**Calculated bulk modulus, shear modulus and volume per atom of crystals that contain scandium**

The table below gives the bulk modulus, shear modulus and volume per atom of 12 crystals that contain scandium, as calculated with PET-OMat-S in UPET 0.3.1. Some of the crystals here exist only on paper, and calculations of this kind cannot show whether all of them can be made.

| crystal | structure | bulk modulus (GPa) | shear modulus (GPa) | volume per atom (Å³) |
|---|---|---|---|---|
| Ba4Y2ScAlSe10 | Cm | 29.4 | 16 | 30.50 |
| ScAlGa4In2As8 | Pm | 54.6 | 25 | 25.89 |
| RbMg4ScAs4 | P2/m | 47.1 | 31 | 24.26 |
| NaScZn4P4 | P2/m | 69.0 | 44 | 18.14 |
| ScRuBi2O6 | R3 | 113.7 | 44 | 13.42 |
| ScCo2 | cubic Laves | 118.1 | 49 | 13.61 |
| YScV2O8 | I-4 | 146.6 | 52 | 11.50 |
| LuScMn2O6 | P-3m1 | 167.9 | 69 | 11.92 |
| Y2ScAl2N5 | C2/m | 153.6 | 89 | 12.08 |
| ScAlO3 | R3c | 178.2 | 97 | 10.04 |
| ScTaRu2 | Heusler | 196.5 | 104 | 16.11 |
| YScAl2N4 | P2/m | 200.9 | 111 | 10.78 |

The largest volume per atom in the table is found for Ba4Y2ScAlSe10 (30.50 Å³), and the smallest for ScAlO3 (10.04 Å³). A tendency can be seen for the volume per atom to be smaller where the bulk modulus is higher. Against this tendency, ScTaRu2 has a higher bulk modulus than YScV2O8 (196.5 GPa against 146.6 GPa) and still a larger volume per atom (16.11 Å³ against 11.50 Å³).